Each row of the table is one of 7 point defects in crystals that contain oxygen, and the columns give the maximum gap near the Fermi level, change in volume per atom and maximum atomic spin moment. These values were obtained by calculation with PBEsol in VASP.

| crystal | crystal structure | defect | max. gap near the Fermi level (eV) | change in volume (%) | max. spin moment of an atom (μB) |
|---|---|---|---|---|---|
| MgMn2O4 | Fddd | Co-doped, cell of 28 atoms | 0.2 | -1.929 | 3.5 |
| CaCr2O4 | spinel | Cd-doped, cell of 28 atoms | 0.9 | 2.601 | 2.8 |
| BaSnO3 | cubic perovskite | 25% V | 2.1 | -3.538 | 0.9 |
| HfO2 | P4_2/nmc | Ta-doped, +0.5% biaxial strain in the (001) plane, cell of 24 atoms | 3.8 | -0.649 | 0.7 |
| Na2GeO3 | Cmc2_1 | Ga-doped, cell of 36 atoms | 2.9 | 0.727 | 0.3 |
| NaHO | P2_1/m | 12.5% F, +0.75% biaxial strain in the (010) plane | 1.5 | 0.000 | 0.2 |
| NaClO3 | P2_1/m | Se-doped, cell of 30 atoms | 4.3 | 1.662 | 0.2 |

Start by finding the ends of the range. Se-doped NaClO3 has the largest maximum gap near the Fermi level in the table, 4.3 eV, and Co-doped MgMn2O4 has the smallest maximum gap near the Fermi level, 0.2 eV. Sort the rows by maximum gap near the Fermi level and the maximum atomic spin moment mostly drops as you go, so a larger maximum gap near the Fermi level usually means a smaller maximum atomic spin moment. The trend breaks for Ta-doped HfO2 and NaHO with 12.5% F: Ta-doped HfO2 has a larger maximum gap near the Fermi level (3.8 eV, against 1.5 eV for NaHO with 12.5% F), but the maximum atomic spin moment of Ta-doped HfO2 is larger, at 0.7 μB against 0.2 μB.